We list below the formation energy and volume per atom of 9 crystals that contain sulfur. None of these numbers is measured: all come from r2SCAN calculations run in the unnamed plane-wave code.

<table>
<tr><th>crystal</th><th>structure</th><th>formation energy (eV/atom)</th><th>volume per atom (Å³)</th></tr>
<tr><td>Co3Ni3Sn4Te2S2</td><td>Cm</td><td>-0.1173</td><td>17.28</td></tr>
<tr><td>KNaTa2S6</td><td>P4/mmm</td><td>-1.1168</td><td>22.46</td></tr>
<tr><td>Mg3Cu3SeS5</td><td>P3m1</td><td>-0.8758</td><td>20.50</td></tr>
<tr><td>CdCu2PbTeS3</td><td>Cm</td><td>-0.3740</td><td>24.13</td></tr>
<tr><td>GaCd2AgSe2S2</td><td>Fmm2</td><td>-0.6904</td><td>25.07</td></tr>
<tr><td>CsS2O6</td><td>Fd-3m</td><td>-0.6685</td><td>11.01</td></tr>
<tr><td>LiTaS3</td><td>R3c</td><td>-1.1651</td><td>19.15</td></tr>
<tr><td>HgPbS2</td><td>I4/mcm</td><td>-0.3104</td><td>23.05</td></tr>
<tr><td>Sn4Se3S5</td><td>R3m</td><td>-0.4753</td><td>25.03</td></tr>
</table>

The formation energy and the volume per atom do not appear to be related in any clear way here. The formation energy ranges from -1.1651 eV/atom for LiTaS3 up to -0.1173 eV/atom for Co3Ni3Sn4Te2S2.